## Results for crystals of four elements: elastic constant C11, mean nearest-neighbour distance and Poisson's ratio

This table contains elastic constant C11, mean nearest-neighbour distance and Poisson's ratio of 13 crystals of four elements. The values come from PET-MAD-S 1.6+D3(BJ) calculations run in UPET 0.3.1. Mean atomic mass is given for reference and is fixed by the formula of each crystal.

| crystal | structure | mean atomic mass (u) | C11 (GPa) | mean nearest-neighbour distance (Å) | Poisson's ratio |
|---|---|---|---|---|---|
| YSc2InN4 | R-3m | 44 | 364 | 2.2857 | 0.22 |
| Si4GePbN8 | F-43m | 36 | 373 | 1.8898 | 0.24 |
| Al2BAsP2 | I-4m2 | 34 | 176 | 2.2272 | 0.24 |
| GaTlGe2Te2 | R3m | 112 | 71 | 2.5966 | 0.26 |
| AlBAsN | P-6m2 | 32 | 416 | 1.8665 | 0.27 |
| AlGa3In3P7 | R3m | 57 | 133 | 2.3882 | 0.27 |
| Be3CdSeS3 | P3m1 | 39 | 132 | 2.1402 | 0.28 |
| AlGaInN3 | P3m1 | 42 | 319 | 1.9418 | 0.29 |
| ZnCdAsI | P3m1 | 95 | 77 | 2.5783 | 0.29 |
| CuBiSbCl | P3m1 | 107 | 60 | 2.5511 | 0.30 |
| In3SbAsP | P3m1 | 95 | 90 | 2.6154 | 0.31 |
| MgZnAsI | P3m1 | 73 | 77 | 2.5417 | 0.31 |
| Li2AgPSe4 | I-42m | 59 | 56 | 2.3367 | 0.34 |

Elastic constant C11 and Poisson's ratio tend to move in opposite directions here. Crystals with a higher elastic constant C11 mostly show a lower Poisson's ratio. AlGaInN3 and GaTlGe2Te2 do not follow this tendency. AlGaInN3 has the higher elastic constant C11 (319 GPa against 71 GPa), but its Poisson's ratio is higher (0.29 against 0.26). The 4 crystals that contain nitrogen have a mean Poisson's ratio of 0.26. For the others the mean is 0.29. The highest Poisson's ratio in the table belongs to Li2AgPSe4 (0.34), the lowest to YSc2InN4 (0.22).